# Point defects in crystals that contain potassium compared by maximum gap near the Fermi level and maximum atomic spin moment

The table lists the maximum gap near the Fermi level and maximum atomic spin moment of 8 point defects in crystals that contain potassium, calculated with PBEsol in CP2K 2026.2.

\begin{tabular}{lrrrr}
\hline
crystal & crystal structure & defect & max. gap near the Fermi level (eV) & max. spin moment of an atom (μB) \\
\hline
KTaO3 & cubic perovskite & As-doped, cell of 40 atoms & 0.491 & 0.91 \\
KNbO3 & R3m & Ir-doped, cell of 45 atoms & 1.140 & 0.99 \\
KLuS2 & C2/m & Bi-doped, −1.5\% biaxial strain in the (10-10) plane, cell of 36 atoms & 0.826 & 0.60 \\
K2CdSe2O6 & R-3m & 12.5\% Sr & 2.307 & 0.73 \\
KCl & Immm & Se-doped, −1\% biaxial strain in the (110) plane, cell of 32 atoms & 3.478 & 0.94 \\
RbKIBr & P4/mmm & I vacancy, cell of 31 atoms & 3.187 & 0.19 \\
K2TaNbO6 & P4/mmm & O vacancy (next to 2 Nb), cell of 29 atoms & 1.826 & 0.00 \\
K3NaS2O8 & P-3m1 & H interstitial, cell of 29 atoms & 1.932 & 0.39 \\
\hline
\end{tabular}

The maximum atomic spin moment does not follow the maximum gap near the Fermi level in any clear way here. The smallest maximum gap near the Fermi level belongs to As-doped KTaO3 (0.491 eV), the largest maximum gap near the Fermi level to Se-doped KCl (3.478 eV). On average, the maximum gap near the Fermi level is 1.539 eV for the 5 crystals that contain oxygen and 2.497 eV for the rest.